Calculated values of electron affinity, minimum direct gap and ionisation energy for films that contain niobium

For 9 films that contain niobium, the electron affinity, minimum direct gap and ionisation energy were calculated with PBE using CP2K. The results are tabulated below. Structure relaxation had been done earlier with PBEsol.

| crystal | crystal structure | film | electron affinity (eV) | minimum direct gap (eV) | ionisation energy (eV) |
|---|---|---|---|---|---|
| NbBO4(110) | I4_1/amd | 4.4 Å | 5.4 | 2.5 | 7.9 |
| NbNO(001) | P2_1/c | 5.1 Å | 5.1 | 1.7 | 6.8 |
| NbSeBr(001) | F-43m | 10.3 Å | 4.5 | 0.3 | 4.7 |
| NbCuO3(11-20) | R-3c | 5.1 Å | 4.1 | 1.8 | 5.8 |
| Nb2O5(010) | Pmmn | 6.4 Å | 4.1 | 2.8 | 5.9 |
| ScNbO4(001) | P2/c | 10.1 Å | 3.7 | 3.1 | 6.8 |
| LiNbO3(0001) | R-3 | 9.5 Å | 2.9 | 4.1 | 6.9 |
| NaNbO3(11-20) | R3c | 5.5 Å | 2.4 | 3.4 | 5.8 |
| YNbO4(001) | P2_1 | 10.6 Å | 0.9 | 2.9 | 3.5 |

LiNbO3(0001) had the largest minimum direct gap, at 4.1 eV, and NbSeBr(001) the smallest, at 0.3 eV. Where the electron affinity was larger, the minimum direct gap was usually smaller. An exception appeared between NbBO4(110) and NbSeBr(001). The electron affinity was 5.4 eV for NbBO4(110) and 4.5 eV for NbSeBr(001), but the minimum direct gap was 2.5 eV and 0.3 eV, so the minimum direct gap of NbBO4(110) was larger. LiNbO3(0001) and YNbO4(001) formed a further exception. LiNbO3(0001) had the larger electron affinity (2.9 eV against 0.9 eV), yet its minimum direct gap was larger (4.1 eV against 2.9 eV).